Using r2SCAN in VASP, we calculate the minimum direct gap, ionisation energy and electron affinity for each of 16 films with (100) faces. The table shows the values. We relax the crystal structures with PBEsol before these calculations.

| crystal | crystal structure | film | minimum direct gap (eV) | ionisation energy (eV) | electron affinity (eV) |
|---|---|---|---|---|---|
| IrSbTe(100) | Pca2_1 | 6.4 Å | 0.67 | 5.0 | 4.44 |
| AlGa2P2N(100) | Imm2 | 7.2 Å | 0.80 | 5.3 | 4.48 |
| CdCu2SiTe4(100) | I-42m | 12.2 Å | 0.84 | 5.4 | 4.69 |
| Ga3SbAs2(100) | I-4m2 | 10.3 Å | 0.85 | 4.9 | 4.07 |
| Al4GaAs5(100) | I-4 | 18.0 Å | 0.87 | 5.2 | 4.33 |
| YAgTe2(100) | P-42_1m | 13.8 Å | 1.13 | 5.6 | 4.46 |
| SrZnNF(100) | P4/nmm | 3.7 Å | 1.17 | 3.0 | 1.87 |
| Zr3Se2O4(100) | – | 8 Å, Se at the surface | 1.25 | 6.0 | 5.02 |
| In2Te5(100) | I4/m | 12.0 Å | 1.31 | 5.6 | 4.39 |
| AlGaInAs3(100) | Imm2 | 8.2 Å | 1.49 | 5.2 | 4.01 |
| Al2GaAs3(100) | I-4m2 | 10.0 Å | 1.54 | 5.5 | 4.42 |
| Al6SbAsP4(100) | – | 8 Å, Sb at the surface | 1.77 | 5.8 | 4.29 |
| Zn6Te5Se(100) | C2 | 6.4 Å | 1.90 | 5.5 | 3.64 |
| ZrHfO4(100) | Pmmn | 5.4 Å | 3.01 | 4.9 | 1.87 |
| Mg3Se2S(100) | I-4m2 | 6.2 Å | 3.36 | 6.1 | 2.91 |
| HfO2(100) | P4_2/nmc | 7.1 Å | 4.31 | 6.0 | 1.81 |

The minimum direct gap tends to fall as the electron affinity rises: where the electron affinity is larger, the minimum direct gap is mostly smaller. The tendency does not hold for Al6SbAsP4(100) and SrZnNF(100). Although Al6SbAsP4(100) has the larger electron affinity of the two, 4.29 eV against 1.87 eV, its minimum direct gap of 1.77 eV is larger than the 1.17 eV of SrZnNF(100). Likewise, Zr3Se2O4(100) shows the larger electron affinity (5.02 eV, compared with 4.44 eV for IrSbTe(100)), while its minimum direct gap is larger: 1.25 eV against 0.67 eV for IrSbTe(100). We split the table into the 3 crystals that contain oxygen and the others. The mean minimum direct gap is 2.86 eV for the first group and 1.36 eV for the second. IrSbTe(100) gives the smallest minimum direct gap we find in this table, 0.67 eV, while HfO2(100) gives the largest minimum direct gap, 4.31 eV.